Let's look at 17 crystals of space group F-43m that contain oxygen. We use VASP with PBE to calculate their band gap and lattice parameter a, and the table sums them up.

| crystal | band gap (eV) | a (Å) |
|---|---|---|
| BaSrCrBiO6 | 0.00 | 8.367 |
| SrLaCuTeO6 | 0.00 | 8.100 |
| BaCaNbFeO6 | 0.00 | 8.050 |
| TaRuGePbO6 | 0.00 | 7.993 |
| TaFeGePbO6 | 0.17 | 7.880 |
| SrEuZrHfO6 | 0.26 | 8.305 |
| MgCdCo4O8 | 0.59 | 8.314 |
| ZnCdRh4O8 | 0.75 | 8.764 |
| BaHfMoO6 | 1.37 | 8.066 |
| ZnGa4CdO8 | 1.83 | 8.618 |
| SrZrTiPbO6 | 2.46 | 8.130 |
| BaSrMgWO6 | 2.83 | 8.103 |
| BaLiLaTeO6 | 3.06 | 8.066 |
| MgAl4CdO8 | 3.50 | 8.333 |
| BaSrHfSnO6 | 3.74 | 8.307 |
| BaSrZrSnO6 | 3.93 | 8.351 |
| TlClO4 | 4.56 | 7.784 |

With 8.314 Å for MgCdCo4O8 and 8.333 Å for MgAl4CdO8, the lattice parameter a barely differs, yet we get 0.59 eV and 3.50 eV for the band gap. Sorting by lattice parameter a doesn't sort the crystals by band gap in any clear way.